Computed density and volume per atom of selected crystals of space group R3m

I calculated the density and volume per atom for 18 crystals of space group R3m with LDA, using SIESTA, and list the results below. The mean atomic mass needs no calculation. I derived it from the formula of each crystal.

| crystal | mean atomic mass (u) | density (g/cm³) | volume per atom (Å³) |
|---|---|---|---|
| GaInBi2 | 151 | 7.31 | 34.2 |
| GaTlTeSe | 120 | 6.82 | 29.3 |
| In5Sb4As | 114 | 5.76 | 32.7 |
| InAuIN | 113 | 9.20 | 20.4 |
| Ga3SbTe6 | 110 | 6.75 | 27.0 |
| CuPbTeS | 108 | 7.56 | 23.6 |
| GaInSb2 | 107 | 5.71 | 31.1 |
| ZnSnSb2 | 107 | 5.77 | 30.8 |
| HfTa2WC4 | 97 | 14.81 | 10.8 |
| GaAsTeSe2 | 86 | 6.13 | 23.3 |
| ZrHf3CN3 | 85 | 12.26 | 11.5 |
| GaInAs2 | 84 | 5.54 | 25.0 |
| GaAuO2 | 75 | 9.65 | 12.9 |
| InS | 73 | 4.88 | 25.0 |
| Zn5TeSe2S2 | 68 | 5.12 | 21.9 |
| Si7Sn | 39 | 3.04 | 21.5 |
| ScZnGaO4 | 35 | 5.28 | 11.0 |
| Al4GaN5 | 25 | 3.95 | 10.4 |

The volume per atom is largest for GaInBi2 and smallest for Al4GaN5. As a rule, a higher mean atomic mass goes with a larger volume per atom in this table, with some exceptions. HfTa2WC4 goes against this. Its mean atomic mass is higher than that of Zn5TeSe2S2 (97 u against 68 u), yet its volume per atom is smaller (10.8 Å³ against 21.9 Å³). GaAsTeSe2 and ZrHf3CN3 have nearly the same mean atomic mass (86 u and 85 u) but clearly different volume per atom (23.3 Å³ and 11.5 Å³).

Volumes from LDA are usually slightly smaller than measured ones, which makes the densities slightly too high.